**Calculated mean nearest-neighbour distance, shear modulus, elastic constant C44 and bulk modulus of crystals of two elements**

The table below lists the mean nearest-neighbour distance, shear modulus, elastic constant C44 and bulk modulus of 13 crystals of two elements. All values were calculated with PET-OMat-S using UPET.

```
crystal   structure  mean nearest-neighbour distance (Å)  shear modulus (GPa)  C44 (GPa)  bulk modulus (GPa)
Li7Mo         Fm-3m                                2.940                 8.84      18.72                  22
Mn5Mo3       P4/mmm                                2.551                58.86      60.11                 167
MgTe            R3m                                2.819                10.90       9.44                  32
YO        rock salt                                2.406                83.35      64.61                 124
Pd3Ir         P-3m1                                2.750                61.25      41.01                 195
ReW3         P4/mmm                                2.744               136.70     145.35                 302
HfAs      rock salt                                2.710                50.05      22.52                 125
Al2Mo        P6/mmm                                2.600                71.56      52.98                 148
Si3Sb4        P-43m                                2.651                23.81      29.69                  43
Mg3Pd    Cu3Au type                                2.975                21.19      52.59                  61
CaB6          Pm-3m                                1.867                79.66      37.79                 134
LiZn      CsCl type                                2.673                18.07      43.28                  35
CoMo3         Pm-3n                                2.510                96.95      76.75                 241
```

In general, a higher elastic constant C44 is accompanied by a higher shear modulus, although the relation is not strict. Comparison of Mn5Mo3 with CaB6 shows a departure from this pattern. The elastic constant C44 of Mn5Mo3 is higher (60.11 GPa compared with 37.79 GPa), whereas its shear modulus is lower (58.86 GPa compared with 79.66 GPa). Of all entries, the elastic constant C44 of ReW3 is the highest, with 145.35 GPa. The elastic constant C44 of MgTe is the lowest, with 9.44 GPa.